Values of Fermi velocity and lattice parameter c for 10 crystals of the CdI2 type. They were calculated in Quantum ESPRESSO with WC.

```
crystal  mean Fermi velocity (×10⁵ m/s)  c (Å)
HfTe2                             5.088   6.60
Ni2Pt                             2.879   6.18
Ni2Pd                             2.557   6.17
FeNi2                             3.604   6.07
CoNi2                             3.150   6.02
SnTe2                             9.613   5.67
BaSi2                             5.882   5.22
NiTe2                             5.932   5.15
PtTe2                             5.814   5.11
PdTe2                             6.752   5.07
```

For Fermi velocity, the top value is 9.613 ×10⁵ m/s, for SnTe2. The bottom value is 2.557 ×10⁵ m/s, for Ni2Pd. There is a tendency here. Crystals with a higher Fermi velocity usually have a smaller lattice parameter c. An example that breaks the trend is SnTe2, whose Fermi velocity of 9.613 ×10⁵ m/s is higher than the 5.814 ×10⁵ m/s of PtTe2, but whose lattice parameter c of 5.67 Å is larger than the 5.11 Å of PtTe2. For NiTe2 5.932 ×10⁵ m/s, PdTe2 6.752 ×10⁵ m/s, PtTe2 5.814 ×10⁵ m/s, only one element differs, going down its group. The Fermi velocity is not monotonic along the series.